### Calculated band gaps across crystals that contain indium

Calculations with LDA in SIESTA supplied the band gaps shown here for 6 crystals that contain indium. All crystal structures had been relaxed with PBEsol before these calculations. Mean atomic mass is not a calculated result but follows from the chemical formula.

| crystal | structure | band gap (eV) | mean atomic mass (u) |
|---|---|---|---|
| MgAlInO4 | R3m | 2.558 | 33 |
| MgIn2O4 | spinel | 1.871 | 45 |
| Sr2NbInO6 | P4/mmm | 0.219 | 48 |
| NaInO | P-42m | 0.000 | 51 |
| InTlS2 | P6_3/mmc | 0.000 | 96 |
| In3Co4Au | P-6m2 | 0.000 | 97 |

Band gap and mean atomic mass tend to move in opposite directions here: where the band gap is larger, the mean atomic mass is usually lower.